For 7 crystals of space group C2/m that contain oxygen, I give the effective electron mass and band gap below. These are calculated values, obtained with LDA as implemented in SIESTA. The crystal structures were relaxed beforehand with r2SCAN. Unlike the other columns, the mean atomic mass follows from the formula alone.

```
crystal   electron mass (mₑ)  band gap (eV)  mean atomic mass (u)
Y2Si2O7                0.539           4.72                    31
Y2Hf2O7                0.476           4.28                    59
Y2Ge2O7                0.437           3.93                    40
Al4GeO8                0.424           3.86                    24
Mg3Zn2O5               0.287           2.87                    28
Ga4GeO8                0.257           2.13                    37
Ga2O3                  0.230           2.10                    37
```

For band gap, the range runs from 2.10 eV for Ga2O3 up to 4.72 eV for Y2Si2O7. Ranking the crystals by effective electron mass gives the same ranking as by band gap, with no exceptions. For the 3 entries that contain yttrium, the mean band gap comes to 4.31 eV. For the others it is 2.74 eV.